**Data on Poisson's ratio, Debye temperature and maximum zone-centre phonon frequency without LO shift for crystals of three elements**

Listed below are 10 crystals of three elements with their Poisson's ratio, Debye temperature and maximum zone-centre phonon frequency without LO shift, as obtained from rigid-ion Morse calculations in LAMMPS.

| crystal | Poisson's ratio | elastic Debye temperature (K) | max. phonon at Γ, no LO shift (cm⁻¹) |
|---|---|---|---|
| ScAlO3 (P4/mbm) | 0.25 | 820.9 | 875 |
| MgTiO3 (cubic perovskite) | 0.25 | 792.8 | 788 |
| TiSnO4 (Cmmm) | 0.26 | 691.4 | 871 |
| BaGeO3 (R-3m) | 0.28 | 458.2 | 882 |
| ScAl3O6 (R3) | 0.30 | 839.3 | 878 |
| BaSiO3 (cubic perovskite) | 0.33 | 521.1 | 740 |
| Mg3Co5O8 (P3m1) | 0.37 | 401.3 | 668 |
| Zn5CoO6 (P3m1) | 0.38 | 381.4 | 657 |
| Mg3Zn4O7 (R3m) | 0.38 | 408.6 | 715 |
| CaZn6O7 (Imm2) | 0.40 | 340.6 | 665 |

Zn5CoO6 has the lowest maximum zone-centre phonon frequency without LO shift in the table, at 657 cm⁻¹. The highest maximum zone-centre phonon frequency without LO shift, 882 cm⁻¹, is found for BaGeO3. Where the Debye temperature is higher, the maximum zone-centre phonon frequency without LO shift is mostly higher as well.

An exception is MgTiO3: its Debye temperature is higher than that of BaGeO3 (792.8 K against 458.2 K), but its maximum zone-centre phonon frequency without LO shift is lower (788 cm⁻¹ against 882 cm⁻¹). Mean maximum zone-centre phonon frequency without LO shift: 679 cm⁻¹ for the 3 crystals that contain zinc, 815 cm⁻¹ for the rest.